What follows is a table of effective electron mass and mean nearest-neighbour distance for 10 crystals of four elements, computed with VASP at the PBEsol level. Calculations of this kind do not show whether all of these crystals can actually be made, and some of them exist only on paper.

| crystal | electron mass (mₑ) | mean nearest-neighbour distance (Å) |
|---|---|---|
| MgCdHgTe3 (C222) | 0.06 | 2.8000 |
| Zn3HgTeSe3 (Cm) | 0.05 | 2.4981 |
| KNa3Br2O (Immm) | 0.33 | 2.4718 |
| Sr2ZrPbO6 (I4/m) | 0.39 | 2.1861 |
| Sc4AlInN6 (Cm) | 0.39 | 2.1831 |
| Mg4CdSnO6 (P-3m1) | 0.78 | 2.1735 |
| Sr2ZrHfO6 (P4mm) | 0.57 | 2.1708 |
| AgAu3Bi4O8 (Imm2) | 0.33 | 2.0655 |
| Ba2PbAs2O8 (P1) | 0.39 | 1.9083 |
| CsLuC2O6 (C2/c) | 1.04 | 1.5474 |

As a rule, though not without exceptions, the crystals whose mean nearest-neighbour distance is larger are those whose effective electron mass is smaller. An example that runs the other way is Mg4CdSnO6, whose mean nearest-neighbour distance of 2.1735 Å is larger than the 1.9083 Å of Ba2PbAs2O8, while its effective electron mass, 0.78 mₑ, is larger than the 0.39 mₑ found for Ba2PbAs2O8. The same kind of departure appears when Sr2ZrPbO6 is compared with AgAu3Bi4O8. The mean nearest-neighbour distance of Sr2ZrPbO6 is larger, at 2.1861 Å versus 2.0655 Å, while its effective electron mass is larger, at 0.39 mₑ versus 0.33 mₑ. Of all entries, MgCdHgTe3 has the largest mean nearest-neighbour distance, at 2.8000 Å, while CsLuC2O6 has the smallest mean nearest-neighbour distance, at 1.5474 Å.